# Computed distance to the site's neighbours and density of states near the Fermi level of point defects in crystals that contain germanium

The following table covers 18 point defects in crystals that contain germanium. It shows their calculated distance to the site's neighbours and density of states near the Fermi level, obtained with PBE in CP2K.

| crystal | crystal structure | defect | mean distance to neighbours (Å) | DOS within 0.4 eV of the Fermi level (states/eV per atom) |
|---|---|---|---|---|
| Ge5C3 | Cm | 11.1% As | 2.05 | 0.180 |
| Si2GeC | P6_3mc | B-doped, cell of 32 atoms | 2.06 | 0.142 |
| Si2GeSnC2 | P3m1 | 12.5% As | 2.07 | 0.132 |
| Ge | diamond | N-doped, cell of 32 atoms | 2.16 | 0.119 |
| Si3Ge2C | Imm2 | 25% P | 2.34 | 0.138 |
| Si3Ge4Sn | R3m | Al-doped, cell of 32 atoms | 2.47 | 0.089 |
| Ge5Sn3 | Pm | 8.33% Ga | 2.52 | 0.123 |
| CaPd2Ge2 | I4/mmm | 25% Ga | 2.55 | 0.516 |
| Ru5Si4Ge | R-3m | 25% Al | 2.58 | 0.223 |
| Si8Ge7C | Amm2 | 14.3% Sb | 2.59 | 0.153 |
| Si3Ge5C2 | Cm | 10% Sb | 2.63 | 0.132 |
| SiGe2Sn | P3m1 | 12.5% As, +2% biaxial strain in the (0001) plane | 2.65 | 0.227 |
| MoGe2 | Pnma | 12.5% W | 2.70 | 0.154 |
| W3Si5Ge | Cm | In-doped, cell of 27 atoms | 2.74 | 0.203 |
| Hf3Ge2 | P4/mbm | Al-doped, cell of 30 atoms | 2.81 | 0.664 |
| WSiGe | Cm | 16.7% Bi | 2.84 | 0.280 |
| HfTiGe2 | Pmma | 25% Zr | 2.97 | 0.547 |
| ZnGeSb2 | P-4m2 | In-doped, cell of 32 atoms | 3.10 | 0.427 |

- The distance to the site's neighbours is largest for In-doped ZnGeSb2 (3.10 Å) and smallest for Ge5C3 with 11.1% As (2.05 Å).
- On the whole, a higher density of states near the Fermi level goes with a larger distance to the site's neighbours in this table. A few crystals may not follow this.
- Not every pair fits. Compare Ge5C3 with 11.1% As (density of states near the Fermi level 0.180 states/eV per atom, distance to the site's neighbours 2.05 Å) with Ge5Sn3 with 8.33% Ga (density of states near the Fermi level 0.123 states/eV per atom, distance to the site's neighbours 2.52 Å). The density of states near the Fermi level is higher for Ge5C3 with 11.1% As, and yet the distance to the site's neighbours is smaller.